Below are 15 point defects in crystals that contain tellurium with their distance to the site's neighbours, substitution energy and change in volume per atom, each calculated with PBEsol using the unnamed plane-wave code.

\begin{tabular}{lrrrrr}
\hline
crystal & crystal structure & defect & mean distance to neighbours (Å) & substitution energy (eV) & change in volume (\%) \\
\hline
PdTe2 & CdI2 type & Se-doped, cell of 54 atoms & 2.59 & 0.1 & -0.5 \\
Cu2GeTeS2 & Imm2 & N-doped, cell of 30 atoms & 1.91 & 1.9 & -3.1 \\
Cd5Te2SeS2 & R3m & P-doped, cell of 30 atoms & 2.49 & 1.7 & -0.5 \\
CdCu2SnTe2Se2 & Fmm2 & I-doped, cell of 32 atoms & 2.83 & 0.1 & 1.1 \\
HgTe & zinc blende & Cu-doped, cell of 32 atoms & 2.55 & 0.3 & -2.6 \\
MgHg4Te5 & I-4m2 & Al-doped, cell of 30 atoms & 2.65 & 0.0 & -0.2 \\
PbTe & rock salt & Cd-doped, cell of 32 atoms & 3.10 & 0.4 & -1.1 \\
Al2CuAgTe4 & I-4 & Bi-doped, cell of 32 atoms & 2.70 & 1.6 & 0.5 \\
Pb5Te3Se2 & R-3m & In-doped, cell of 30 atoms & 3.00 & 0.6 & -1.0 \\
GeTe & R3m & Nb-doped, cell of 54 atoms & 2.88 & 1.0 & -0.7 \\
Ga2Ag2TeSe3 & Fmm2 & Mg-doped, cell of 32 atoms & 2.61 & -0.8 & 0.5 \\
ZnTe & wurtzite & Au-doped, cell of 36 atoms & 2.68 & 1.3 & 0.1 \\
AgInTe2 & I-42d & Pb-doped, cell of 32 atoms & 2.98 & 0.8 & 1.3 \\
Zr5Te4 & I4/m & Ti-doped, cell of 27 atoms & 2.91 & 0.5 & -0.9 \\
PdPtTe4 & P2/m & Au-doped, cell of 24 atoms & 2.80 & 1.0 & 0.5 \\
\hline
\end{tabular}

The substitution energy ranges from −0.8 eV for Mg-doped Ga2Ag2TeSe3 to 1.9 eV for N-doped Cu2GeTeS2. The table reveals no clear link between the substitution energy and the change in volume per atom. The defects are neutral, and their energies refer to atoms exchanged with the pure elements.